I used VASP with PBEsol to calculate the work function, mean nearest-neighbour distance and surface energy for 19 films that contain platinum. The table gives the values I obtained.

```
crystal        crystal structure    film  work function (eV)  mean nearest-neighbour distance (Å)  surface energy (J/m²)
PtIr3(010)                  Pmmn   7.7 Å                5.71                                 2.65                   3.01
PtRu3(111)            Cu3Au type   8.8 Å                5.30                                 2.60                   2.62
Nb2PtRu(110)              P4/mmm   4.0 Å                4.44                                 2.61                   2.58
PtRh(110)                 P4/mmm  11.6 Å                5.51                                 2.68                   2.52
FePt(11-20)                 R-3m   6.7 Å                4.75                                 2.56                   2.31
Zr4ZnPt(100)                C2/m  16.3 Å                4.15                                 2.84                   2.20
CoNiPt2(110)                Pmmm   8.6 Å                5.40                                 2.56                   2.03
Co2PtSi6(001)               Immm  22.8 Å                4.97                                 2.31                   1.98
AgPt3(111)            Cu3Au type   4.5 Å                5.42                                 2.72                   1.61
Pt2Ge(10-10)               P-62m  11.7 Å                5.15                                 2.48                   1.58
Pd5PtGe3(010)               Amm2   5.8 Å                4.71                                 2.47                   1.56
AlPt(110)              CsCl type  13.0 Å                4.85                                 2.60                   1.18
Mg2AgPt(110)              P4/mmm   6.6 Å                4.10                                 2.68                   1.17
LiMg2Pt(110)             Heusler   4.5 Å                3.58                                 2.65                   1.03
SrIn2Pt(001)                Cmcm  11.8 Å                3.94                                 2.83                   1.00
PtTe(11-20)                 R-3m   7.9 Å                4.84                                 2.59                   0.96
Sr2CdPt2(100)               Immm   9.1 Å                3.03                                 2.79                   0.85
In2Pt(111)          antifluorite   3.7 Å                3.99                                 2.72                   0.83
PdPtTe4(010)                C2/m   4.0 Å                4.24                                 2.56                   0.66
```

There is a rough trend in the table. The crystals with a higher surface energy usually also have a larger work function. I noticed at least one case that does not fit. With 2.58 J/m², the surface energy of Nb2PtRu(110) is higher than the 1.61 J/m² of AgPt3(111), but the work function of Nb2PtRu(110) is smaller, at 4.44 eV against 5.42 eV. Likewise, Zr4ZnPt(100) has a higher surface energy than AlPt(110) (2.20 J/m² and 1.18 J/m²), while the work function I calculated for Zr4ZnPt(100), 4.15 eV, is smaller than the 4.85 eV I got for AlPt(110). I found the largest work function for PtIr3(010), at 5.71 eV, while the smallest belongs to Sr2CdPt2(100), at 3.03 eV.